I calculated the lattice parameter a and density of 10 crystals of space group P-62m that contain oxygen with SevenNet-0, using SevenNet, and the values are collected in the table below. I added the mean atomic mass for comparison, but it comes straight from the formula rather than from the calculations.

```
crystal      a (Å)  density (g/cm³)  mean atomic mass (u)
Ca2H3NO6    6.4225             2.64                    16
Ca2PH3O6    6.5881             2.68                    18
Ca2AsH3O6   6.7004             3.13                    21
TiO         5.0474             5.02                    32
ZrO         5.2589             7.00                    54
Ba3SrCa2O6  6.3310             5.07                    56
Ba3Sr2CaO6  6.4080             5.25                    60
Li4Te6CO    6.3037             4.75                    68
HfO         5.2500            13.01                    97
Ag4Te6CO    6.6128             6.64                   102
```

Where the density is higher, the mean atomic mass is mostly higher as well. Compare ZrO with Li4Te6CO. The density of ZrO is 7.00 g/cm³, that of Li4Te6CO 4.75 g/cm³, but the mean atomic mass of ZrO, 54 u, is lower than that of Li4Te6CO, 68 u. Although the atoms of Li4Te6CO are heavier than those of ZrO, each takes up more room (23.940 Å³ against 12.723 Å³), and that is why Li4Te6CO is the less dense of the two. The series TiO 5.02 g/cm³, ZrO 7.00 g/cm³, HfO 13.01 g/cm³ shows the density growing steadily as the element moves down the group.

I should add that these calculations say nothing about whether every one of these crystals can be made. Some are known only on paper.